The following table holds calculated basal-plane Drude plasma energy and volume per atom for 6 crystals of space group P3m1. The calculations used PBEsol and were run in GPAW 26.7.0.

```
crystal  basal-plane Drude plasma energy (eV)  volume per atom (Å³)
GaCu                                     9.04                  14.0
NiIrRu2                                  7.00                  12.9
HfMoN                                    4.44                  13.5
TiNbCN                                   4.08                  10.5
HfTiCN                                   3.65                  10.8
AlNiRu                                   3.30                  12.6
```

With 14.0 Å³, GaCu has the largest volume per atom of all, while the volume per atom of TiNbCN, 10.5 Å³, is the smallest in the table. On the whole, a larger volume per atom goes with a higher basal-plane Drude plasma energy.

Compare AlNiRu and TiNbCN: the first has the larger volume per atom, 12.6 Å³ against 10.5 Å³, but its basal-plane Drude plasma energy is lower, 3.30 eV against 4.08 eV. A mean volume per atom of 11.6 Å³ is found for the 3 crystals that contain nitrogen, compared with 13.2 Å³ for the rest.